## Crystals of space group P4/mmm: volume per atom and density

Below are the volume per atom and density of 11 crystals of space group P4/mmm. They were calculated with VASP, using RPBE.

```
crystal   volume per atom (Å³)  density (g/cm³)
Ti2NbAl5                 16.48             4.08
NbWC2                    11.04            11.31
Li2MgBi                  22.14             4.63
ScInN2                   12.63             6.17
Ti2Al5W                  16.06             5.36
LaYAl2O6                 10.90             5.76
HfTiC2                   11.67             8.90
ScGaN2                   11.08             5.35
AgSbSe2                  24.80             6.49
ScAlN2                   10.40             3.99
LiBi                     24.90             7.20
```

No clear relation between density and volume per atom was seen in this table. Each density was computed from two quantities, the mean atomic mass in u and the volume per atom in Å³. Their quotient, multiplied by 1.6605, gave the density in g/cm³. Averaged over the 4 crystals that contain aluminium, the density was 4.80 g/cm³. For the remaining crystals the mean was 7.15 g/cm³. For ScAlN2 3.99 g/cm³, ScGaN2 5.35 g/cm³, ScInN2 6.17 g/cm³, in which one element moved down its group, the density went up at every step. NbWC2 had the highest density in the table (11.31 g/cm³), and ScAlN2 had the lowest density (3.99 g/cm³). Volumes from RPBE are usually slightly larger than measured ones, which makes the densities slightly too low.